The following 6 crystals of space group P6_3/mmc that contain caesium are shown with volume per atom and density. The calculations used r2SCAN and were run in VASP. The mean atomic mass is fixed by the formula. It is not an output of the calculations.

| crystal | volume per atom (Å³) | mean atomic mass (u) | density (g/cm³) |
|---|---|---|---|
| Cs | 123.69 | 132.91 | 1.784 |
| CsBr | 60.73 | 106.41 | 2.909 |
| CsTi3 | 39.62 | 69.13 | 2.897 |
| CsH | 39.20 | 66.96 | 2.836 |
| Cs3Sc2Br9 | 36.16 | 86.27 | 3.962 |
| CsScCl3 | 29.02 | 56.84 | 3.253 |

The volume per atom ranges from 29.02 Å³ for CsScCl3 to 123.69 Å³ for Cs. Crystals with a larger volume per atom mostly have a higher mean atomic mass too. Compare CsTi3 and Cs3Sc2Br9. The volume per atom is larger for CsTi3 (39.62 Å³) than for Cs3Sc2Br9 (36.16 Å³). The mean atomic mass is lower for CsTi3 (69.13 u) than for Cs3Sc2Br9 (86.27 u).